This entry gives band gaps for 10 crystals of space group R3m. The values come from PBEsol+SOC calculations in GPAW. Relaxation of the structures was done earlier, with PBEsol. The mean atomic mass is given for reference. It follows directly from the formula.

```
crystal,band gap (eV),mean atomic mass (u)
Li3SbTe3S,0.3,69.68
GeS,0.2,52.34
BaTiO3,2.2,46.64
GaAlP2,1.4,39.66
KNbO3,2.1,36.00
ZrSi3GeSnN8,1.0,34.21
NaNbO3,2.2,32.78
Zr2Si3GeN8,1.2,32.24
GaAlN2,2.7,31.18
LiNbO3,2.6,29.57
```

GaAlN2 has the largest band gap in the table, 2.7 eV. GeS has the smallest band gap, 0.2 eV. The mean atomic mass mostly runs against the band gap. A larger band gap tends to mean a lower mean atomic mass. An example that breaks the trend is BaTiO3, whose band gap of 2.2 eV is larger than the 1.2 eV of Zr2Si3GeN8, but whose mean atomic mass of 46.64 u is higher than the 32.24 u of Zr2Si3GeN8.